Formation energy, elastic constant C12 and elastic constant C44 of crystals of space group R-3m

Here, 12 crystals of space group R-3m are listed with their formation energy, elastic constant C12 and elastic constant C44. Each value was computed with SevenNet-0 in SevenNet 0.13.0.

```
crystal    formation energy (eV/atom)  C12 (GPa)  C44 (GPa)
Al2Ru5                        -0.2140      272.5      18.27
Al2PN                         -0.5310      225.2      48.31
Al2Co5                        -0.2684      160.9      62.96
ScTaC2                        -0.7574      154.3     151.32
ZrPbN2                        -0.5723      134.7      31.51
AlAu                          -0.3642      104.9      25.90
Co3Sn2Te2                     -0.1159       94.4      52.71
SrReF6                        -2.6802       85.3       2.45
Pd3GePb2                      -0.2708       68.5       5.85
LaAgTe2                       -0.9678       34.9       4.22
Na2V3Cl8                      -1.4385       18.0       4.88
KBiTe2                        -0.6587       15.6      12.83
```

When the elastic constant C12 is higher, the elastic constant C44 is usually higher too. One exception can be seen when Al2Ru5 is compared with Co3Sn2Te2. Al2Ru5 has the higher elastic constant C12, 272.5 GPa against 94.4 GPa. But its elastic constant C44 is lower, 18.27 GPa against 52.71 GPa.

The tendency also fails for SrReF6 and KBiTe2. SrReF6 has an elastic constant C12 of 85.3 GPa, while KBiTe2 has 15.6 GPa. So SrReF6 has the higher elastic constant C12. Its elastic constant C44 is lower, though, with 2.45 GPa against 12.83 GPa for KBiTe2. I split the table into two groups. The 4 crystals that contain aluminium have a mean elastic constant C12 of 190.9 GPa. For the rest, the mean is 75.7 GPa.